Calculated transverse speed of sound and bulk modulus of crystals of space group P-3m1

Calculations with PET-OMat-S in UPET give the transverse speed of sound and bulk modulus of the 10 crystals of space group P-3m1 listed here.

| crystal | transverse speed of sound (km/s) | bulk modulus (GPa) |
|---|---|---|
| Cs2MgTiBr6 | 1.1 | 11.99 |
| NaLi2LaBi2 | 2.0 | 32.67 |
| La3ZnTl2 | 1.2 | 42.39 |
| Sm2TeS2 | 1.9 | 58.49 |
| PdPtSn2 | 1.7 | 108.12 |
| Ni2Ge3 | 1.4 | 110.68 |
| Ni2SeS | 1.5 | 118.26 |
| Hf4Al2CN | 3.1 | 141.60 |
| Co6AgIr | 2.4 | 168.39 |
| Zr2BC | 4.3 | 185.92 |

As a rule, the crystals with the higher transverse speed of sound are also those whose bulk modulus is higher. One counterexample is NaLi2LaBi2, whose transverse speed of sound of 2.0 km/s is higher than that of Ni2Ge3 (1.4 km/s), although its bulk modulus, 32.67 GPa, is lower than the 110.68 GPa of Ni2Ge3. Of the crystals in the table, Zr2BC has the highest transverse speed of sound at 4.3 km/s, and Cs2MgTiBr6 has the lowest, at 1.1 km/s.